Table of films with (0001) faces with their computed work function and surface energy

Each row is one of 18 films with (0001) faces, and the columns give the work function and surface energy. The numbers are calculated, using PBEsol as implemented in Quantum ESPRESSO 7.5.

| crystal | crystal structure | film | work function (eV) | surface energy (J/m²) |
|---|---|---|---|---|
| PtIr3(0001) | P6_3/mmc | 6.7 Å | 5.698 | 2.22 |
| Ni(0001) | hcp | 12.1 Å | 5.249 | 2.24 |
| Al2Ni9Ge(0001) | P-3m1 | 18.3 Å | 4.951 | 2.28 |
| Ag3Au(0001) | P6_3/mmc | 7.0 Å | 4.868 | 1.03 |
| TaNb2Ru9(0001) | P-3m1 | 13.3 Å | 4.768 | 2.57 |
| Zr3C2(0001) | R-3c | 8.0 Å | 4.499 | 1.20 |
| TaGe2(0001) | P6_222 | 4.5 Å | 4.398 | 1.81 |
| VSi2(0001) | P6_222 | 4.2 Å | 4.385 | 2.35 |
| Zn(0001) | hcp | 7.0 Å | 4.343 | 0.52 |
| InMo3Te3(0001) | P6_3/m | 6.8 Å | 4.331 | 0.92 |
| In3Ni2(0001) | P-3m1 | 15.9 Å | 4.274 | 1.23 |
| Sb(0001) | R-3m | 14.7 Å | 4.258 | 0.28 |
| W4Mo(0001) | R-3m | 4.6 Å | 4.042 | 3.86 |
| ScZn3(0001) | P6_3/mmc | 6.5 Å | 3.862 | 1.28 |
| TiTa2(0001) | P-3m1 | 11.3 Å | 3.862 | 2.90 |
| Mg(0001) | R-3m | 13.0 Å | 3.767 | 0.61 |
| La(0001) | P6_3/mmc | 8.8 Å | 3.269 | 0.80 |
| Ti2O3(0001) | R-3c | 6.9 Å | 3.148 | 1.84 |

In this table there is no clear connection between the surface energy and the work function. Group the crystals into those that contain tantalum, 3 of them, and the others. The mean surface energy is 2.43 J/m² for the first group and 1.51 J/m² for the second. TaGe2(0001) (1.81 J/m²) and Ti2O3(0001) (1.84 J/m²) are close in surface energy. In work function they are clearly apart, at 4.398 eV and 3.148 eV. The surface energy is highest for W4Mo(0001) (3.86 J/m²) and lowest for Sb(0001) (0.28 J/m²).